A table of crystals of space group Fmm2: mean nearest-neighbour distance, formation energy, effective hole mass and effective electron mass

The table brings together 14 crystals of space group Fmm2 and their mean nearest-neighbour distance, formation energy, effective hole mass and effective electron mass, every figure the result of a calculation with PBEsol, run in VASP.

```
crystal        mean nearest-neighbour distance (Å)  formation energy (eV/atom)  hole mass (mₑ)  electron mass (mₑ)
Al2In2SbAs3                                  2.539                       -0.24            0.09               0.047
Al2Ga2SbAs3                                  2.480                       -0.29            0.13               0.128
Al2Ga5InSb2P6                                2.420                       -0.31            0.18               0.113
Al2GaIn5P8                                   2.429                       -0.31            0.20               0.111
Zn2Cd2TeSeS2                                 2.453                       -0.57            0.21               0.094
Na2Ga2Te3Se                                  2.742                       -0.62            0.47               0.227
Zn2Cd2Se3S                                   2.433                       -0.62            0.20               0.085
TiZnCu2Se2S2                                 2.302                       -0.66            0.80               1.116
Cs2Au2Br3Cl3                                 2.656                       -1.07            0.13               0.131
Cs2AgAuBr3Cl3                                2.659                       -1.10            0.25               0.227
Cs2Tl2Br3Cl3                                 2.936                       -1.30            0.49               0.224
Cs2Ga2Br3Cl3                                 2.747                       -1.39            0.55               0.277
Cs2In2Br3Cl3                                 2.884                       -1.42            0.50               0.256
Cs2Al2Br3Cl3                                 2.716                       -1.47            0.68               0.341
```

The effective hole mass and the effective electron mass move together for most of these crystals, a larger effective hole mass generally coming with a larger effective electron mass. The trend is not without exceptions. The effective hole mass of Zn2Cd2TeSeS2 is larger than that of Cs2Au2Br3Cl3, 0.21 mₑ compared with 0.13 mₑ, but the effective electron mass of Zn2Cd2TeSeS2 is smaller: 0.094 mₑ against 0.131 mₑ.